Crystals that contain bismuth: net spin moment per atom and density of states near the Fermi level

The table below lists the net spin moment per atom and density of states near the Fermi level of 15 crystals that contain bismuth, all calculated with PBE in SIESTA. We took the crystal structures as relaxed beforehand with PBEsol.

```
crystal,net moment per atom (μB),DOS within 0.2 eV of the Fermi level (states/eV per atom)
Ba2VBiO6 (P4/mmm),0.07,0.19
FeSnBi2O6 (R3),0.40,0.28
AlRuBi2O6 (P4/mmm),0.09,0.36
FeRuBi2O6 (P4/mmm),0.55,0.41
CoNiBi2O6 (P4mm),0.15,0.46
BiFeO3 (cubic perovskite),0.58,0.48
RbFe2Bi2 (I4/mmm),0.93,0.49
BiFeO3 (R3m),0.68,0.50
ScFe2BiO6 (R3),0.60,0.52
FeRuBi2O6 (R3),0.54,0.58
CaMnBi2 (P4/nmm),0.93,0.60
LaRu2BiO6 (R32),0.16,0.62
FeOsBi2I2 (P2/m),0.16,0.66
CoRuBi2O6 (P4/mmm),0.32,0.69
ScTi2BiO6 (P4/mmm),0.07,0.76
```

In this table the density of states near the Fermi level and the net spin moment per atom are not related in any clear way. The density of states near the Fermi level spans from 0.19 states/eV per atom for Ba2VBiO6 to 0.76 states/eV per atom for ScTi2BiO6.